The table below lists the density, density of states near the Fermi level and mean nearest-neighbour distance of 9 crystals that contain platinum, all calculated with MS2 in GPAW 26.7.0.

\begin{tabular}{lrrrr}
\hline
crystal & structure & density (g/cm³) & DOS within 0.2 eV of the Fermi level (states/eV per atom) & mean nearest-neighbour distance (Å) \\
\hline
Al2Pt & P4/mmm & 7.9 & 0.43 & 2.57 \\
Ni3PtSi4 & Pm & 7.9 & 0.26 & 2.30 \\
Cu3Pt & Cu3Au type & 13.0 & 0.49 & 2.59 \\
PdPt & P4/mmm & 17.0 & 1.66 & 2.75 \\
MnPt3 & Cu3Au type & 18.2 & 0.72 & 2.74 \\
Pt3Sn & Cu3Au type & 18.3 & 0.30 & 2.82 \\
ZnPt3 & Cu3Au type & 18.7 & 0.82 & 2.73 \\
CuPt3 & Cu3Au type & 19.1 & 0.75 & 2.71 \\
TaPt & P4/mmm & 19.7 & 0.54 & 2.78 \\
\hline
\end{tabular}

On the whole, the mean nearest-neighbour distance is larger where the density is higher. CuPt3 and PdPt go against this trend. CuPt3 has the higher density of the two (19.1 g/cm³ against 17.0 g/cm³), yet its mean nearest-neighbour distance, 2.71 Å, is smaller than that of PdPt, 2.75 Å.